**A table of density, volume per atom and formation energy for crystals that contain germanium**

Here we have calculated the density, volume per atom and formation energy for 13 crystals that contain germanium, using SevenNet-l3i5 as the method and SevenNet 0.13.0 as the program, and collected the results in a table. The mean atomic mass is listed only for comparison, since it can be found from the formula without any calculation.

| crystal | structure | density (g/cm³) | volume per atom (Å³) | formation energy (eV/atom) | mean atomic mass (u) |
|---|---|---|---|---|---|
| GePb2C | P-4m2 | 8.0 | 25.95 | 0.96 | 124.8 |
| GeBi2Te2S2 | Imm2 | 5.7 | 33.73 | −0.15 | 115.7 |
| GeBi2Se4 | I-4m2 | 6.8 | 28.20 | −0.25 | 115.2 |
| GeSn | NiAs type | 6.3 | 25.09 | 0.20 | 95.7 |
| GeSnSe2 | R3m | 5.6 | 26.01 | −0.33 | 87.3 |
| Mn2Ni4HgGe | R-3m | 9.9 | 12.96 | −0.09 | 77.2 |
| Si3Ge3Sn2 | Cm | 4.5 | 25.02 | 0.08 | 67.4 |
| CoGe | zinc blende | 6.2 | 17.54 | 0.41 | 65.8 |
| NiGe | zinc blende | 5.9 | 18.37 | 0.24 | 65.7 |
| YAlGe | I4_1md | 4.9 | 21.14 | −0.63 | 62.8 |
| SiGe | Pm | 3.8 | 21.92 | 0.00 | 50.4 |
| HfTiGe2O8 | C2/m | 6.5 | 10.71 | −2.42 | 41.6 |
| SiGeO4 | F-43m | 2.4 | 19.15 | −2.14 | 27.5 |

If we sort the table by volume per atom, GeBi2Te2S2 comes out on top with 33.73 Å³, and HfTiGe2O8 sits at the bottom with 10.71 Å³. There is a clear trend between the volume per atom and the mean atomic mass. On the whole, the crystals with a larger volume per atom also show a higher mean atomic mass. An exception can be found in SiGe and Mn2Ni4HgGe. With 21.92 Å³, SiGe has a larger volume per atom than Mn2Ni4HgGe with 12.96 Å³, yet its mean atomic mass (50.4 u) is lower than the mean atomic mass of Mn2Ni4HgGe (77.2 u).